Listed here are 14 crystals of space group P4/mmm with their Poisson's ratio, elastic constant C13, formation energy and elastic constant C44, as calculated with PET-OMat-S in UPET.

| crystal | Poisson's ratio | C13 (GPa) | formation energy (eV/atom) | C44 (GPa) |
|---|---|---|---|---|
| TaCo6Mo | 0.2701 | 171 | -0.13 | 161.75 |
| TiCrC2 | 0.2193 | 86 | -0.33 | 135.17 |
| TaMoC2 | 0.2852 | 169 | -0.25 | 123.60 |
| Fe3Co2Pt | 0.3246 | 162 | -0.09 | 106.18 |
| LaVN2 | 0.2889 | 107 | -0.55 | 93.63 |
| TaMo2 | 0.3385 | 156 | -0.14 | 68.02 |
| ZrRuSi2 | 0.4092 | 134 | -0.39 | 60.87 |
| Ge2SeS | 0.2858 | 24 | -0.19 | 20.93 |
| ZnSnSeS | 0.2782 | 25 | -0.36 | 20.48 |
| HgSnTeS | 0.3162 | 26 | -0.11 | 15.99 |
| Pb4TeSe2S | 0.2946 | 11 | -0.50 | 9.61 |
| Cd2Cu2N | 0.3884 | 48 | 0.35 | 3.39 |
| K3BaSe2I | 0.3183 | 5 | -1.36 | 3.30 |
| In2NiSn | 0.4409 | 48 | 0.03 | 2.53 |

I see a general tendency for the elastic constant C44 to be higher in crystals whose elastic constant C13 is higher. The tendency does not hold for Cd2Cu2N and Ge2SeS: with 48 GPa the elastic constant C13 of Cd2Cu2N is higher than the 24 GPa of Ge2SeS, while the elastic constant C44 of Cd2Cu2N, 3.39 GPa, is lower than that of Ge2SeS, 20.93 GPa. Taking only the 3 crystals that contain molybdenum, I get a mean elastic constant C44 of 117.79 GPa. For the rest the mean is 42.92 GPa. Some of these crystals exist only on paper, and calculations like these do not show whether all of them can be made.